Here are 11 point defects in crystals that contain copper. We calculated their distance to the site's neighbours and change in volume per atom with PET-MAD-S 1.6+D3(BJ), using UPET.

| crystal | crystal structure | defect | mean distance to neighbours (Å) | change in volume (%) |
|---|---|---|---|---|
| ZnCu2GeSe2S2 | Pmn2_1 | 25% I | 2.7588 | 7.02 |
| Cu3PSe4 | Pmn2_1 | Pb-doped, cell of 32 atoms | 2.8996 | 3.86 |
| CuAuO | Cmme | Pb-doped, cell of 24 atoms | 2.3937 | 2.92 |
| InCuGeS4 | I-4 | Pb-doped, cell of 35 atoms | 2.7505 | 2.04 |
| GaCuTe2 | I-42d | Cd-doped, cell of 40 atoms | 2.7891 | 1.91 |
| CuBiSCl2 | Cmcm | 16.7% Zn | 2.3434 | 1.06 |
| CuInS2 | I-42d | P-doped, cell of 32 atoms | 2.3363 | 0.16 |
| LiCu3I4 | P-43m | Te-doped, cell of 32 atoms | 2.5173 | -0.18 |
| CdCu2SnSe4 | I-42m | P-doped, cell of 32 atoms | 2.3453 | -0.98 |
| Cu2HgGeS4 | I-42m | Ga-doped, cell of 32 atoms | 2.3528 | -1.31 |
| CdCu2GeS4 | Pmn2_1 | Ga-doped, cell of 32 atoms | 2.3315 | -1.42 |

Which crystal has the largest distance to the site's neighbours? That's Pb-doped Cu3PSe4, at 2.8996 Å. The smallest belongs to Ga-doped CdCu2GeS4, at 2.3315 Å. Put the change in volume per atom next to the distance to the site's neighbours. Mostly, when one goes up, so does the other. The trend isn't perfect. Compare P-doped CuInS2 with Ga-doped Cu2HgGeS4. Change in volume per atom: 0.16 % and -1.31 %. Distance to the site's neighbours: 2.3363 Å and 2.3528 Å. So P-doped CuInS2 has the larger change in volume per atom, but its distance to the site's neighbours is smaller.